# Young's modulus, elastic constant C12 and elastic constant C33 across a set of crystals that contain zirconium

Here are 16 crystals that contain zirconium with their Young's modulus, elastic constant C12 and elastic constant C33. Every value comes from a MACE-MPA-0 calculation in MACE.

\begin{tabular}{lrrr}
\hline
crystal & Young's modulus (GPa) & C12 (GPa) & C33 (GPa) \\
\hline
ZrZn4Bi2As2 (P4/mmm) & 38.37 & 41.67 & 78.73 \\
LuZrHf2 (P-6m2) & 104.60 & 64.97 & 135.07 \\
ZrZn4As2P2 (P4/mmm) & 74.58 & 47.48 & 141.36 \\
ZrNbSiC (R3m) & 161.53 & 103.57 & 186.57 \\
Zr4CoAu (I422) & 68.01 & 126.95 & 189.56 \\
ZrZn2Al (P4/mmm) & 192.26 & 82.57 & 195.79 \\
Zr4GaIn (P-6m2) & 123.00 & 88.47 & 205.47 \\
La4Zr2SiO12 (R-3) & 176.11 & 123.96 & 207.15 \\
Sr2ZrPbO6 (P4/m) & 173.43 & 85.38 & 267.87 \\
Ca2ZrTiO6 (P4/mmm) & 220.14 & 139.90 & 322.86 \\
Zr2PC (P4/mmm) & 258.93 & 129.28 & 369.05 \\
Zr2BC (P4/mmm) & 318.93 & 149.05 & 393.64 \\
ZrTi3VN5 (I4mm) & 328.58 & 196.63 & 415.04 \\
ZrSiO (P4/nmm) & 284.12 & 178.45 & 429.33 \\
ZrNb2WN4 (P3m1) & 342.71 & 183.04 & 456.71 \\
ZrCo6Si3Ge3 (P-6m2) & 255.60 & 117.91 & 477.90 \\
\hline
\end{tabular}

A higher Young's modulus usually comes with a higher elastic constant C33 here, with some exceptions. The trend fails for Zr2BC and ZrCo6Si3Ge3. Zr2BC leads in Young's modulus, 318.93 GPa to 255.60 GPa, and yet its elastic constant C33 of 393.64 GPa is lower than the 477.90 GPa of ZrCo6Si3Ge3. Compare LuZrHf2 with Zr4CoAu as well. The Young's modulus is higher for LuZrHf2, 104.60 GPa against 68.01 GPa, yet the elastic constant C33 of LuZrHf2 is lower: 135.07 GPa against 189.56 GPa for Zr4CoAu. Looking at Young's modulus, the range runs from 38.37 GPa for ZrZn4Bi2As2 up to 342.71 GPa for ZrNb2WN4. The 3 crystals that contain zinc have a mean Young's modulus of 101.74 GPa. For the others it is 216.59 GPa.